Calculated band gap, electron affinity, ionisation energy and mean nearest-neighbour distance of single layers

The table below lists the band gap, electron affinity, ionisation energy and mean nearest-neighbour distance of 13 single layers, as calculated with revTPSS in VASP 6.6.1.

| crystal | band gap (eV) | electron affinity (eV) | ionisation energy (eV) | mean nearest-neighbour distance (Å) |
|---|---|---|---|---|
| SiP | 1.888 | 3.915 | 5.80 | 2.2658 |
| GeP | 1.694 | 3.914 | 5.61 | 2.3525 |
| W2MoTe2Se2S2 | 1.539 | 3.563 | 5.10 | 2.4955 |
| W2MoTe4Se2 | 1.318 | 3.556 | 4.87 | 2.6294 |
| Pb8SeS7 | 1.673 | 2.743 | 4.42 | 2.6967 |
| WMoTe4 | 1.211 | 3.624 | 4.83 | 2.7111 |
| Ge2Bi2S5 | 0.706 | 5.176 | 5.88 | 2.7204 |
| Pb8Se5S3 | 1.472 | 2.963 | 4.43 | 2.7580 |
| PbSe | 1.378 | 3.090 | 4.47 | 2.8052 |
| Ge2Bi2Se5 | 0.687 | 4.880 | 5.57 | 2.8295 |
| Bi2Se3 | 1.019 | 5.039 | 6.06 | 2.9035 |
| Ge2Bi2Te5 | 0.935 | 4.148 | 5.08 | 3.0067 |
| PbBi2Te4 | 1.118 | 4.359 | 5.48 | 3.1276 |

With 5.176 eV, Ge2Bi2S5 shows the largest electron affinity of the set, while Pb8SeS7, with 2.743 eV, shows the smallest. Taken as a whole, the data suggest that a higher ionisation energy is usually accompanied by a larger electron affinity. SiP and Ge2Bi2Se5 illustrate that the relation is not strict: SiP has the higher ionisation energy of the two (5.80 eV against 5.57 eV), yet the smaller electron affinity (3.915 eV against 4.880 eV). The 5 crystals that contain bismuth have a mean electron affinity of 4.720 eV, against 3.421 eV for the remaining entries.